## A table of crystals that contain aluminium with their band gaps

We calculated the band gaps for 21 crystals that contain aluminium with PBEsol+D3(BJ) in GPAW. The results are given in the table. All crystal structures had been relaxed beforehand with PBEsol. The column for mean atomic mass did not come from the calculations. It was worked out from the formula.

<table>
<tr><th>crystal</th><th>mean atomic mass (u)</th><th>band gap (eV)</th></tr>
<tr><td>AlBN2 (P3m1)</td><td>16.5</td><td>4.0</td></tr>
<tr><td>Al2O3 (C2/c)</td><td>20.4</td><td>4.6</td></tr>
<tr><td>Al6GaBN8 (Pm)</td><td>22.2</td><td>3.8</td></tr>
<tr><td>Al7GaN8 (Cm)</td><td>23.2</td><td>3.8</td></tr>
<tr><td>Al3Ga5N8 (P3m1)</td><td>33.9</td><td>2.5</td></tr>
<tr><td>Al3Ga2InN6 (Cm)</td><td>34.9</td><td>1.9</td></tr>
<tr><td>Al2GaInN4 (Pm)</td><td>36.8</td><td>1.8</td></tr>
<tr><td>AlInB6As4P4 (P1)</td><td>39.4</td><td>0.0</td></tr>
<tr><td>InAlN2 (P3m1)</td><td>42.5</td><td>0.9</td></tr>
<tr><td>LaAlO3 (cubic perovskite)</td><td>42.8</td><td>3.4</td></tr>
<tr><td>AlGa2InS6 (R3)</td><td>47.4</td><td>1.0</td></tr>
<tr><td>AlBiO4 (P3_221)</td><td>50.0</td><td>1.2</td></tr>
<tr><td>Al2Ga2SbP3 (Pm)</td><td>51.0</td><td>0.5</td></tr>
<tr><td>Al2Ga2As3P (Pm)</td><td>56.1</td><td>1.2</td></tr>
<tr><td>Al2Ga2SbAs3 (Pm)</td><td>67.5</td><td>0.6</td></tr>
<tr><td>AlInAs2 (R3m)</td><td>72.9</td><td>0.5</td></tr>
<tr><td>MgAlSbTe (R3m)</td><td>75.2</td><td>1.3</td></tr>
<tr><td>AlGaIn8As10 (Pm)</td><td>88.2</td><td>0.0</td></tr>
<tr><td>Al3Ga2InSb6 (Cm)</td><td>88.8</td><td>0.6</td></tr>
<tr><td>AlIn2TlSbAs3 (Cm)</td><td>100.9</td><td>0.0</td></tr>
<tr><td>AlGaIn2Sb4 (P3m1)</td><td>101.7</td><td>0.0</td></tr>
</table>

For InAlN2 and LaAlO3, the mean atomic mass hardly differed (42.5 u against 42.8 u), yet the band gap was 0.9 eV for the first and 3.4 eV for the second. When the crystals were compared by mean atomic mass and by band gap, a higher mean atomic mass was mostly matched by a smaller band gap. One exception was MgAlSbTe. Its mean atomic mass of 75.2 u was higher than the 39.4 u of AlInB6As4P4, but its band gap of 1.3 eV was larger than the 0.0 eV of AlInB6As4P4. For the 10 entries that contain indium, the mean band gap came to 0.7 eV, whereas the other entries gave 2.4 eV.